### Computed Young's modulus and basal-plane Drude plasma energy, crystals that contain silicon

Here we list 12 crystals that contain silicon together with their Young's modulus and basal-plane Drude plasma energy. The values are results of PBEsol calculations that we run in the unnamed code.

| crystal | structure | Young's modulus (GPa) | basal-plane Drude plasma energy (eV) |
|---|---|---|---|
| Ir3Si2 | P-3m1 | 296.8 | 6.7 |
| NbRu3Si2 | P4/mmm | 268.0 | 6.7 |
| MoSi2 | I4/mmm | 443.7 | 2.2 |
| HfWSi | P3m1 | 102.9 | 3.8 |
| NbWSi3Ge | P4mm | 377.6 | 4.2 |
| WMoSiGe | P3m1 | 283.8 | 3.3 |
| TaWSi2Ge2 | P4mm | 372.0 | 4.5 |
| Pd3Si2 | P-3m1 | 94.5 | 6.8 |
| MoSiC2 | R3m | 259.2 | 3.5 |
| NbSi2 | I4/mmm | 330.6 | 5.6 |
| SrCdSi | P-6m2 | 74.6 | 3.4 |
| Ta2Si3Ge | P4mm | 336.4 | 5.9 |

We find no clear link between Young's modulus and basal-plane Drude plasma energy in these data. Averaging the basal-plane Drude plasma energy gives 3.0 eV over the 3 crystals that contain molybdenum and 5.3 eV over the others. At the top of the range for basal-plane Drude plasma energy stands Pd3Si2 with 6.8 eV. At the bottom stands MoSi2 with 2.2 eV.